# Computed change in volume per atom, distance to the site's neighbours and substitution energy of tungsten-doped crystals

The table lists the change in volume per atom, distance to the site's neighbours and substitution energy of 8 tungsten-doped crystals, calculated with PET-OMat-S in UPET 0.3.1.

| crystal | crystal structure | defect | change in volume (%) | mean distance to neighbours (Å) | substitution energy (eV) |
|---|---|---|---|---|---|
| SiC | P6_3mc | W-doped, cell of 32 atoms | 1.72 | 2.00 | 3.8 |
| ReMoTe2S2 | Imm2 | W-doped, cell of 24 atoms | 0.16 | 2.36 | 0.6 |
| TiCrCo4 | F-43m | W-doped, cell of 24 atoms | -1.55 | 2.75 | 1.0 |
| ZrHfN2 | P4/mmm | W-doped, −0.8% biaxial strain in the (001) plane, cell of 32 atoms | -0.61 | 2.24 | 3.6 |
| NbCr2 | cubic Laves | W-doped, cell of 24 atoms | 1.73 | 2.54 | 0.3 |
| V5Si3 | P6_3/mcm | W-doped, cell of 32 atoms | 0.97 | 2.53 | 1.0 |
| TiB2 | P6/mmm | W-doped, cell of 24 atoms | -0.08 | 2.39 | 2.1 |
| HfH2 | I4/mmm | W-doped, cell of 48 atoms | -1.11 | 1.95 | 2.7 |

The substitution energy peaks at 3.8 eV for W-doped SiC and bottoms out at 0.3 eV for W-doped NbCr2. Crystals with a larger distance to the site's neighbours mostly have a lower substitution energy. W-doped TiCrCo4 breaks the pattern relative to W-doped ReMoTe2S2. Its distance to the site's neighbours is larger (2.75 Å against 2.36 Å), and still its substitution energy is higher (1.0 eV against 0.6 eV). The distance to the site's neighbours barely separates W-doped ReMoTe2S2 (2.36 Å) from W-doped TiB2 (2.39 Å), while the substitution energy does: 0.6 eV against 2.1 eV.

The defect energies are for neutral defects, with atoms exchanged with the pure elements.